For this exercise we calculated the effective electron masses of 6 crystals of four elements with vdW-DF-C09, using SIESTA 5.4.2, and collected the results in the table. Keep in mind that the geometries come from a PBE relaxation carried out beforehand. Mind that the mean atomic mass was not calculated in the same sense as the other columns: it is fixed by the chemical formula. Whether all of these crystals can be made is not something these calculations can show, and some of them exist only on paper.

```
crystal    structure  mean atomic mass (u)  electron mass (mₑ)
Al5GaSb5P         Pm                 70.37                 0.1
LaLu2YO6         R32                 67.38                 0.5
La2LuAlO6     P4/mmm                 57.58                 0.6
Sr2ZrSnO6       Amm2                 48.12                 0.3
KLaZr2O6        Imm2                 45.64                 1.0
La2YSc3O9      P-3m1                 43.04                 0.7
```

The effective electron mass ranges from 0.1 mₑ for Al5GaSb5P to 1.0 mₑ for KLaZr2O6. Crystals with a larger effective electron mass mostly have a lower mean atomic mass, although this is a tendency rather than a strict rule. Compare LaLu2YO6 with Sr2ZrSnO6. Although LaLu2YO6 has the larger effective electron mass of the two (0.5 mₑ against 0.3 mₑ), its mean atomic mass of 67.38 u is higher than the 48.12 u of Sr2ZrSnO6.